The following table contains calculated values: the densities of states near the Fermi level of 7 crystals with the Heusler structure, obtained with r2SCAN+rVV10 in VASP. Before the present calculations, all structures were relaxed with PBEsol. The mean atomic mass is not a result of the calculations. It follows directly from the chemical formula.

| crystal | mean atomic mass (u) | DOS within 0.2 eV of the Fermi level (states/eV per atom) |
|---|---|---|
| TbInAu2 | 167 | 0.54 |
| NbAlRu2 | 81 | 0.05 |
| Ga2CuIr | 99 | 0.38 |
| CdRh2Sn | 109 | 0.57 |
| TaWMo2 | 139 | 0.43 |
| MnBe2Co | 33 | 0.37 |
| CrBe2Co | 32 | 0.59 |

Knowing the density of states near the Fermi level of a crystal in this table does not allow a reliable estimate of its mean atomic mass. CrBe2Co shows the highest density of states near the Fermi level in the table (0.59 states/eV per atom), while the lowest belongs to NbAlRu2 (0.05 states/eV per atom).